# Crystals of three elements and their density, isotopically pure lattice thermal conductivity at 300 K and band gap

Listed below are 9 crystals of three elements together with their density, isotopically pure lattice thermal conductivity at 300 K and band gap. These values were obtained from calculations with PBEsol performed in the unnamed plane-wave code.

```
crystal	structure	density (g/cm³)	lattice thermal conductivity at 300 K, single isotopes (W/(m K))	band gap (eV)
NaNbO3	R3c	4.6	3.22	2.7
ScPO4	I4_1/amd	3.7	16.16	4.7
SiGe2C3	P3m1	5.1	326.92	1.3
ZnSnAs2	I-42d	5.5	15.80	0.0
In2SbP	P-4m2	5.3	12.22	0.0
CdHg3Te4	P-43m	7.4	1.49	0.0
LiNbO3	R3c	4.7	4.01	3.5
Cd3HgTe4	P-43m	6.4	2.38	0.2
ZnSnSb2	I-42d	5.7	10.49	0.0
```

For the rest of the table the mean band gap was 0.2 eV, whereas for the 3 crystals that contain oxygen it was 3.6 eV. The density and the band gap tended to move in opposite directions: where the density was higher, the band gap was usually smaller. This did not hold for Cd3HgTe4 and In2SbP. The density of Cd3HgTe4, 6.4 g/cm³, exceeded that of In2SbP, 5.3 g/cm³, but the band gap of Cd3HgTe4 was larger, at 0.2 eV against 0.0 eV.